## Calculated maximum atomic spin moment and band gap of crystals of four elements

PW91+U calculations in VASP give the maximum atomic spin moment and band gap shown below for 7 crystals of four elements. The geometries come from an earlier PBE relaxation. Only the mean atomic mass is not a calculated quantity, as it is set by the formula.

| crystal | max. spin moment of an atom (μB) | mean atomic mass (u) | band gap (eV) |
|---|---|---|---|
| KGdIr2Se6 (P4/mmm) | 6.88 | 105 | 0.00 |
| LaGd3Pt4Bi4 (P-43m) | 6.90 | 186 | 0.00 |
| Ba2LaFeO6 (Fm-3m) | 2.92 | 57 | 0.68 |
| La3GdPt4Bi4 (P-43m) | 6.90 | 183 | 0.00 |
| Ca2LaFeO6 (R-3) | 2.94 | 37 | 0.88 |
| Sr2LaFeO6 (R-3) | 2.95 | 47 | 0.84 |
| KGdIr2S6 (P4/mmm) | 6.86 | 77 | 0.00 |

Where the mean atomic mass is higher, the maximum atomic spin moment is usually larger too. Compared with Ca2LaFeO6, Ba2LaFeO6 has a higher mean atomic mass (57 u, 37 u) and still a smaller maximum atomic spin moment (2.92 μB, 2.94 μB). Crystals that contain iron (3 in all) average 2.94 μB in maximum atomic spin moment, against 6.88 μB for the remaining ones.